# Density and band gap for a set of crystals of space group P-43m that contain phosphorus

The table below lists the density and band gap of 8 crystals of space group P-43m that contain phosphorus, all calculated with optB88-vdW in CP2K 2026.2.

```
crystal  density (g/cm³)  band gap (eV)
Ga4P3N               4.3            0.0
Ga4Sb3P              5.0            0.0
Al4As3P              3.3            1.6
In4As3P              5.1            0.0
Al3GaP4              2.7            1.7
Ga4PN3               5.2            0.0
Ga4As3P              4.8            0.2
AlGa3P4              3.6            1.6
```

As a general trend, a crystal with a larger band gap tends to have a lower density. Compare Ga4As3P with Ga4P3N. The band gap is 0.2 eV for Ga4As3P and 0.0 eV for Ga4P3N, so Ga4As3P has the larger band gap, but its density is higher: 4.8 g/cm³ against 4.3 g/cm³. For the density, the extremes are Ga4PN3 (5.2 g/cm³) and Al3GaP4 (2.7 g/cm³), the former being the highest and the latter the lowest. If we separate out the 3 crystals that contain aluminium, their mean density comes to 3.2 g/cm³, compared with 4.9 g/cm³ for the rest.